Calculations with PBE in Quantum ESPRESSO 7.5 give the maximum atomic spin moment and formation energy of 9 crystals that contain oxygen, collected in the table below. The mean atomic mass is not a result of the calculations. It follows directly from the chemical formula.

| crystal | mean atomic mass (u) | max. spin moment of an atom (μB) | formation energy (eV/atom) |
|---|---|---|---|
| LiV2O4 (spinel) | 24.7 | 1.083 | −2.33 |
| HfV3O8 (Immm) | 38.3 | 0.857 | −2.58 |
| Y3TiO6 (Cm) | 41.1 | 0.331 | −3.30 |
| Sr2NbRuO6 (P4/mmm) | 46.5 | 0.699 | −2.39 |
| Sr3FeTeO7 (I4mm) | 46.5 | 3.377 | −1.97 |
| LuFeNiO4 (R3m) | 50.5 | 2.759 | −1.88 |
| Ba2MnSnO6 (P-3m1) | 54.4 | 2.493 | −2.13 |
| Ba2LaFeO6 (Fm-3m) | 56.5 | 2.340 | −2.40 |
| YFeBi2O6 (R3) | 65.9 | 3.754 | −1.73 |

YFeBi2O6 tops the list for maximum atomic spin moment with 3.754 μB, while Y3TiO6 comes last with 0.331 μB. As a rule, formation energy and maximum atomic spin moment rise together in this table.

The tendency has exceptions, among them LiV2O4 and Ba2LaFeO6. Although the formation energy of LiV2O4 is higher, at −2.33 eV/atom against −2.40 eV/atom, its maximum atomic spin moment is smaller: 1.083 μB against 2.340 μB. With a formation energy of −2.39 eV/atom against −2.40 eV/atom, Sr2NbRuO6 and Ba2LaFeO6 are close in that respect. Their maximum atomic spin moments are not, at 0.699 μB and 2.340 μB.